Computed volume per atom and density of crystals of space group P4/mmm

Here you will find calculated values of the volume per atom and density for 9 crystals of space group P4/mmm. The calculations were done with PBE in VASP.

| crystal | volume per atom (Å³) | density (g/cm³) |
|---|---|---|
| ScSbTe3 | 33.5 | 5.45 |
| SiGe2S | 21.4 | 3.98 |
| ZrH4 | 6.4 | 4.94 |
| LaNiI | 28.3 | 6.34 |
| ZnGa2O2 | 13.1 | 6.01 |
| Al6NiPt5 | 14.4 | 11.45 |
| Sn2TeO3 | 19.3 | 5.92 |
| Be3CdSe4 | 18.1 | 5.22 |
| InHgSe | 34.0 | 6.43 |

The largest volume per atom in the table belongs to InHgSe, at 34.0 Å³. The smallest belongs to ZrH4, at 6.4 Å³. In this table, the volume per atom and the density show no clear relation to each other. To obtain the density, divide the mean atomic mass, in u, by the volume per atom, in Å³. The factor 1.6605 then turns the result into g/cm³.